**Results for hydrogen interstitials: defect formation energy and density of states near the Fermi level**

We calculated the defect formation energy and density of states near the Fermi level of 17 hydrogen interstitials with PBEsol. The runs were done in VASP. The table below collects the results.

```
crystal    crystal structure                                                                     defect  defect formation energy (eV)  DOS within 0.4 eV of the Fermi level (states/eV per atom)
Hf                       fcc                                           H interstitial, cell of 28 atoms                          −0.7                                                        1.4
Nb5Te4                  I4/m                                           H interstitial, cell of 28 atoms                          −0.2                                                        0.6
Hf2Cu                 I4/mmm  H interstitial, −0.8% biaxial strain in the (001) plane, cell of 28 atoms                          −0.5                                                        0.6
PdTe2              CdI2 type                                           H interstitial, cell of 28 atoms                           0.8                                                        0.4
MoN                 P6_3/mmc                                           H interstitial, cell of 33 atoms                           1.7                                                        0.4
AlNi               CsCl type                                           H interstitial, cell of 33 atoms                           0.6                                                        0.4
HfTi5N6                 C2/m                                           H interstitial, cell of 25 atoms                           2.0                                                        0.4
Zr2Ti3N5                R-3m                                           H interstitial, cell of 41 atoms                           1.7                                                        0.4
Al7Ni                 I4/mmm                                           H interstitial, cell of 33 atoms                           0.5                                                        0.4
TiSiGe                  Fdd2                                           H interstitial, cell of 37 atoms                           0.3                                                        0.3
HfTaC2                  R-3m                                           H interstitial, cell of 29 atoms                           1.4                                                        0.3
TaWMoSi6                  Cm                                           H interstitial, cell of 28 atoms                           0.6                                                        0.2
Hf3C2N                  Immm                                           H interstitial, cell of 31 atoms                           1.2                                                        0.2
LuH2                  I4/mmm    H interstitial, −2% biaxial strain in the (001) plane, cell of 25 atoms                          −0.4                                                        0.2
CoNiSi4                 Pmmn                                           H interstitial, cell of 25 atoms                           0.9                                                        0.2
Si4GeSn3               P-43m                                           H interstitial, cell of 33 atoms                           1.2                                                        0.2
Si3GeSnC3                R3m                                           H interstitial, cell of 33 atoms                           0.4                                                        0.1
```

The table gives no clear link between the density of states near the Fermi level and the defect formation energy. The mean defect formation energy is 1.6 eV over the 4 crystals that contain nitrogen. It is 0.4 eV over the remaining crystals. The H interstitial in HfTi5N6 has the highest defect formation energy in the table, at 2.0 eV. The H interstitial in Hf has the lowest, at −0.7 eV.